**Crystals of space group P2 that contain oxygen: calculated lattice parameter a, lattice parameter b and density**

For 9 crystals of space group P2 that contain oxygen, the following table gives the lattice parameter a, lattice parameter b and density. These values come from calculations with PET-MAD-S 1.6, carried out in UPET. Unlike the other columns, the mean atomic mass is not computed from the calculations. It is fixed by the formula alone.

```
crystal    a (Å)  b (Å)  density (g/cm³)  mean atomic mass (u)
ZrHfGe2O8   5.43   5.46             6.18                 45.25
MgCdW2O8    4.85   5.78             7.46                 52.70
TiGe3O8     4.39   5.36             5.79                 32.81
Ti3GeO8     4.51   5.44             4.79                 28.69
WSiGeO6     4.64   6.38             4.51                 42.28
ZrHf2TiO8   5.58   5.59             6.42                 52.01
ZnCdWMoO8   4.85   5.81             6.92                 48.80
MgCdMo2O8   4.86   5.79             5.40                 38.05
SnSiO4      5.78   5.01             3.87                 35.13
```

On the whole, the density and the mean atomic mass rise together: where the density is higher, the mean atomic mass is mostly higher too, with some exceptions. A counterexample is provided by TiGe3O8, whose density of 5.79 g/cm³ is higher than the 4.51 g/cm³ of WSiGeO6, while its mean atomic mass (32.81 u) is nevertheless lower than the 42.28 u of WSiGeO6. Density is the mean atomic mass divided by the volume per atom, and this explains why WSiGeO6 is less dense than TiGe3O8 despite its heavier atoms. Those atoms take up more room, 15.584 Å³ as opposed to 9.404 Å³, and the larger volume outweighs the higher mass.